Using VASP 6.6.1 with SCAN, we computed the minimum direct gaps of 10 crystals that contain hafnium. The table summarizes the results. Prior to these calculations, each structure was relaxed using PBE. No calculation is needed for the mean atomic mass, which the formula fixes.

```
crystal    structure  minimum direct gap (eV)  mean atomic mass (u)
HfCdSb2         P3m1                     0.25                 133.6
HfSiGeTe6         P2                     0.24                 116.1
HfC           P6_3mc                     1.16                  95.3
Hf3N4          I-43d                     1.31                  84.5
HfSiGeSe6         P2                     0.95                  83.7
CsLaHf2O6     P4/mmm                     3.92                  72.5
ZrHfO4          Pban                     4.84                  55.6
ZrHfO4         P-4m2                     4.85                  55.6
MgHfO3           R3c                     5.77                  50.2
HfTiO4          P2_1                     2.91                  48.4
```

Of all entries, MgHfO3 has the largest minimum direct gap, at 5.77 eV, and HfSiGeTe6 the smallest, at 0.24 eV. Broadly, a larger minimum direct gap goes with a lower mean atomic mass in this set. Despite a minimum direct gap of 4.85 eV, larger than the 2.91 eV of HfTiO4, ZrHfO4 (P-4m2) has a mean atomic mass of 55.6 u, which is higher than the 48.4 u of HfTiO4. Averaged over the 5 entries that contain oxygen, the minimum direct gap is 4.46 eV. For the rest it is 0.78 eV. Not all of these crystals are necessarily possible to make, since some exist only on paper, and calculations of this kind cannot decide this.